r2SCAN calculations in the unnamed code supply the c-axis Drude plasma energy and density of states near the Fermi level for the 10 crystals of space group I4/mmm that contain carbon of this table.

```
crystal   c-axis Drude plasma energy (eV)  DOS within 0.2 eV of the Fermi level (states/eV per atom)
LuNi2B2C                            4.651                                                       0.47
LaNi2B2C                            3.796                                                       0.36
LaPt2B2C                            5.281                                                       0.34
Ti2VC3                              4.888                                                       0.34
LaRh2B2C                            3.518                                                       0.33
TiTa2C3                             6.657                                                       0.30
ZrTa2C3                             7.037                                                       0.29
HfTa2C3                             7.192                                                       0.27
Ti3C2N                              5.373                                                       0.25
Zr3C2N                              5.288                                                       0.21
```

In most cases, a crystal with a higher density of states near the Fermi level has a lower c-axis Drude plasma energy. One exception is ZrTa2C3. It has a higher density of states near the Fermi level than Zr3C2N, 0.29 states/eV per atom against 0.21 states/eV per atom, but a higher c-axis Drude plasma energy, 7.037 eV against 5.288 eV.

The tendency also fails for LuNi2B2C compared with LaRh2B2C. Although LuNi2B2C has a higher density of states near the Fermi level, 0.47 states/eV per atom against 0.33 states/eV per atom, its c-axis Drude plasma energy is higher: 4.651 eV against 3.518 eV. For the 3 crystals that contain tantalum, the mean c-axis Drude plasma energy comes to 6.962 eV. For the others it comes to 4.685 eV.